# Calculated band gap, lattice parameter c and mean nearest-neighbour distance of crystals of space group R3c

Each of the 14 crystals of space group R3c in the table was calculated with LDA using CP2K, and the columns give their band gap, lattice parameter c and mean nearest-neighbour distance.

```
crystal  band gap (eV)    c (Å)  mean nearest-neighbour distance (Å)
TiCrO3           0.000  13.6980                                 1.94
CoBiO3           0.000  12.8142                                 1.99
TiFeO3           0.000  13.6426                                 1.91
TiInO3           0.000  13.0286                                 1.99
AlFeO3           0.223  13.0619                                 1.87
AlInS3           1.547  16.6682                                 2.40
GaInO3           1.724  13.6872                                 1.97
ZnGeO3           1.871  12.9279                                 1.88
AlInO3           2.450  13.1901                                 1.92
YInO3            2.682  14.5792                                 2.14
ScInO3           2.848  14.2827                                 2.06
LaBiO3           3.125  14.6522                                 2.28
ScGaO3           3.979  13.6114                                 1.95
ScAlO3           4.731  12.9671                                 1.89
```

On the whole, the mean nearest-neighbour distance is larger where the lattice parameter c is larger. The trend does not hold for TiFeO3 and CoBiO3. With 13.6426 Å, TiFeO3 has the larger lattice parameter c (against 12.8142 Å for CoBiO3), but its mean nearest-neighbour distance is smaller: 1.91 Å against 1.99 Å. Of the crystals listed, AlInS3 has the largest mean nearest-neighbour distance, 2.40 Å, and AlFeO3 the smallest, 1.87 Å. The series ScAlO3 1.89 Å, ScGaO3 1.95 Å, ScInO3 2.06 Å replaces a single element by the next one down its group, and each step raises the mean nearest-neighbour distance.